# Computed ionisation energy and minimum direct gap across films that contain indium

Here we present ionisation energy and minimum direct gap for 11 films that contain indium, all calculated with optB88-vdW in SIESTA 5.4.2. The crystal structures were relaxed beforehand with PBEsol.

\begin{tabular}{lrrrr}
\hline
crystal & crystal structure & film & ionisation energy (eV) & minimum direct gap (eV) \\
\hline
GaInSbAs(11-20) & P3m1 & 6.5 Å & 5.07 & 1.057 \\
AlInO3(11-20) & R3c & 10.3 Å & 6.86 & 1.887 \\
InBiS3(010) & P2\_1/m & 5.8 Å & 5.48 & 1.187 \\
GaIn2As3(100) & I-4m2 & 4.2 Å & 5.14 & 1.236 \\
AlIn2As3(100) & I-4m2 & 4.2 Å & 5.21 & 1.681 \\
GaIn3N4(010) & Cm & 8.6 Å & 5.49 & 0.587 \\
AlGa2In2P5(010) & Imm2 & 6.0 Å & 5.27 & 0.707 \\
Ga2InP3(010) & Imm2 & 11.8 Å & 5.29 & 1.581 \\
InAgO2(11-20) & R-3m & 4.9 Å & 5.29 & 0.689 \\
VInC2(10-10) & P6\_3mc & 5.9 Å & 4.93 & 0.537 \\
AlGa3In2N6(10-10) & P31m & 4.9 Å & 5.26 & 0.736 \\
\hline
\end{tabular}

AlInO3(11-20) shows the highest ionisation energy in the table, at 6.86 eV, while VInC2(10-10) shows the lowest, at 4.93 eV. We find no clear connection between the minimum direct gap and the ionisation energy in this set.